For 10 crystals of space group Pnma, Debye temperature, longitudinal speed of sound, density and heat capacity at 300 K were calculated with PBEsol using VASP 6.6.1. The results are given below.

```
crystal  elastic Debye temperature (K)  longitudinal speed of sound (km/s)  density (g/cm³)  isobaric heat capacity at 300 K (J/(K·mol of atoms))
Sr2Pb                            150.9                                2.69              5.6                                                 24.98
LaCu                             167.8                                3.22              7.2                                                 25.39
Ba2Si                            169.3                                3.05              4.5                                                 24.65
AlPt                             301.7                                4.46             12.2                                                 23.42
TaPtSi                           320.4                                4.87             15.0                                                 23.34
HfPtSi                           371.5                                5.04             14.1                                                 22.98
TaPdSi                           374.3                                5.39             11.8                                                 23.20
HfPdSi                           402.4                                5.41             11.0                                                 22.94
TiCoSi                           606.9                                7.59              5.9                                                 22.21
CoB                              781.5                                8.45              7.7                                                 18.10
```

Heat capacity at 300 K and Debye temperature tend to move in opposite directions in this table. Compare LaCu (heat capacity at 300 K 25.39 J/(K·mol of atoms), Debye temperature 167.8 K) with Sr2Pb (heat capacity at 300 K 24.98 J/(K·mol of atoms), Debye temperature 150.9 K). Here the crystal with the higher heat capacity at 300 K has the higher Debye temperature. The highest heat capacity at 300 K in the table belongs to LaCu (25.39 J/(K·mol of atoms)), the lowest to CoB (18.10 J/(K·mol of atoms)).